**Crystals of four elements: elastic constant C12 and mean nearest-neighbour distance**

The elastic constant C12 and mean nearest-neighbour distance given here for 9 crystals of four elements are computed values. They come from MACE-MPA-0 calculations carried out with MACE. The mean atomic mass is given for reference. It is obtained from the formula, not from the calculations.

```
crystal    structure  C12 (GPa)  mean atomic mass (u)  mean nearest-neighbour distance (Å)
HfWGeC           R3m      121.0                 111.7                                 2.31
LiNiRhBi       F-43m      100.0                  94.4                                 2.73
AlIn3As3N       P3m1       54.9                  76.3                                 2.42
RbRu2BiO6     P4/mmm      110.4                  59.3                                 2.14
TiCd2SnO6         R3      126.1                  48.7                                 2.04
La2AlGaO6        R-3      132.0                  47.1                                 2.04
Mg4HfSiO8      F-43m      112.0                  30.8                                 1.89
FeNi2PO6          R3      147.0                  30.0                                 1.82
YScAl2O6          R3      150.1                  28.4                                 1.95
```

The mean nearest-neighbour distance of LiNiRhBi is the largest in this set, at 2.73 Å. At the other end, FeNi2PO6 has a mean nearest-neighbour distance of 1.82 Å. Sorting by mean nearest-neighbour distance roughly sorts the crystals by mean atomic mass as well. Where the mean nearest-neighbour distance is larger, the mean atomic mass is usually higher. The trend does not hold for LiNiRhBi and HfWGeC. LiNiRhBi has a larger mean nearest-neighbour distance than HfWGeC (2.73 Å and 2.31 Å). Its mean atomic mass of 94.4 u is still lower than the 111.7 u of HfWGeC.